**Minimum direct gaps for a set of crystals of four elements**

The table lists minimum direct gaps for 12 crystals of four elements, calculated with PBE in CP2K. Relaxation of the structures had been done earlier, with PBEsol. The mean atomic mass is given by the formula rather than calculated.

| crystal | mean atomic mass (u) | minimum direct gap (eV) |
|---|---|---|
| BaSrZr2O6 (Pmm2) | 50 | 3.53 |
| KLaZr2O6 (Pmm2) | 46 | 3.52 |
| HfTiGe2O8 (Pm) | 42 | 3.50 |
| ScAlGa2N4 (P-42m) | 33 | 2.92 |
| BaZrGa2O6 (R32) | 46 | 2.66 |
| HfSiGe2O8 (Cmm2) | 40 | 2.16 |
| Sc2Ga5InN8 (P-42m) | 42 | 2.10 |
| BaSn2PbO6 (I4mm) | 68 | 0.96 |
| Al2B2PN3 (Amm2) | 19 | 0.42 |
| YSc2AlN4 (I-4m2) | 33 | 0.39 |
| Sr6SiSN2 (P4/mmm) | 61 | 0.23 |
| Cu2ZnSnS4 (I-4) | 55 | 0.19 |

- The largest minimum direct gap belongs to BaSrZr2O6, at 3.53 eV, and the smallest minimum direct gap to Cu2ZnSnS4, at 0.19 eV.
- The table shows no clear relation between mean atomic mass and minimum direct gap.
- Crystals that contain zirconium (3 in the table) average 3.24 eV in minimum direct gap, while the others average 1.43 eV.

Such calculations cannot tell whether all of these crystals can be prepared. Some of them are known only on paper.